Fermi velocity and mean nearest-neighbour distance of crystals of two elements from calculation

Using LDA in VASP, we calculated the Fermi velocity and mean nearest-neighbour distance of 8 crystals of two elements, which the table below summarizes. The mean atomic mass is not a calculated result but follows directly from the chemical formula.

| crystal | mean Fermi velocity (×10⁵ m/s) | mean atomic mass (u) | mean nearest-neighbour distance (Å) |
|---|---|---|---|
| AgPt (NiAs type) | 8.6 | 151.48 | 2.753 |
| TiS2 (CdI2 type) | 3.9 | 37.33 | 2.387 |
| RuW (WC type) | 5.3 | 142.45 | 2.708 |
| AgF (rock salt) | 2.2 | 63.43 | 2.394 |
| CuBi (R-3m) | 12.3 | 136.26 | 2.739 |
| GaSe (rock salt) | 10.7 | 74.35 | 2.693 |
| CoIr (R-3m) | 4.2 | 125.58 | 2.547 |
| TaW3 (Fm-3m) | 8.1 | 183.12 | 2.741 |

The mean nearest-neighbour distance spans from 2.387 Å for TiS2 to 2.753 Å for AgPt. Crystals with a higher mean atomic mass tend to have a larger mean nearest-neighbour distance as well. RuW departs from this trend. Its mean atomic mass is higher than that of CuBi (142.45 u against 136.26 u), yet its mean nearest-neighbour distance is smaller (2.708 Å against 2.739 Å).